This entry gives the calculated density of states near the Fermi level and mean nearest-neighbour distance for 9 crystals of space group P6/mmm, obtained with AM05 in VASP.

<table>
<tr><th>crystal</th><th>DOS within 0.2 eV of the Fermi level (states/eV per atom)</th><th>mean nearest-neighbour distance (Å)</th></tr>
<tr><td>MoGe</td><td>0.58</td><td>2.6458</td></tr>
<tr><td>Zr</td><td>0.96</td><td>2.9535</td></tr>
<tr><td>AlP2</td><td>0.40</td><td>2.5165</td></tr>
<tr><td>YPt5</td><td>0.68</td><td>2.7146</td></tr>
<tr><td>YZn5</td><td>0.32</td><td>2.6336</td></tr>
<tr><td>Li5Y</td><td>0.84</td><td>2.8881</td></tr>
<tr><td>ThAu2</td><td>0.59</td><td>2.8958</td></tr>
<tr><td>HfB2</td><td>0.10</td><td>2.0337</td></tr>
<tr><td>LaCu5</td><td>0.66</td><td>2.5788</td></tr>
</table>

The mean nearest-neighbour distance and the density of states near the Fermi level mostly rise together: a larger mean nearest-neighbour distance usually comes with a higher density of states near the Fermi level. Compared with LaCu5, MoGe has a larger mean nearest-neighbour distance (2.6458 Å against 2.5788 Å) and still a density of states near the Fermi level that is lower (0.58 states/eV per atom against 0.66 states/eV per atom). ThAu2 and YPt5 also break the tendency. The mean nearest-neighbour distance of ThAu2 is larger (2.8958 Å against 2.7146 Å), but its density of states near the Fermi level is lower, at 0.59 states/eV per atom against 0.68 states/eV per atom.